**Calculated minimum optical phonon frequency and elastic constant C13 of crystals that contain gold**

For 13 crystals that contain gold, the minimum optical phonon frequency and elastic constant C13 were obtained from PET-OMat-S calculations in UPET 0.3.1 and are collected in the following table.

```
crystal	structure	min. optical phonon at Γ (cm⁻¹)	C13 (GPa)
Au5Pt3	P4mm	24	159.24
Co3Au5	P4mm	28	131.66
Au5Sb	R32	27	109.12
LiAl2AuPd4	R-3m	81	104.67
AuPtSn2	P-3m1	54	74.19
InAg2Au	P4/mmm	62	72.38
InAuPdSb	P3m1	64	68.22
CoCu2AuSn4	P3m1	57	65.08
InCuAuSb	P3m1	79	62.75
GaAuSe2	P-3m1	52	61.37
MnAuAs	P4/nmm	19	58.55
Al6CoAu	P-6m2	-125	54.10
InAuTe2	R3m	28	10.61
```

No consistent trend linking the elastic constant C13 to the minimum optical phonon frequency can be identified from the values listed. The mean elastic constant C13 amounts to 53.49 GPa for the 4 crystals that contain indium and to 90.89 GPa for the others. The lowest elastic constant C13 is obtained for InAuTe2, with 10.61 GPa, and the highest for Au5Pt3, with 159.24 GPa.

In the table, negative frequencies denote imaginary modes, and any such mode shows that the structure is unstable in the form considered.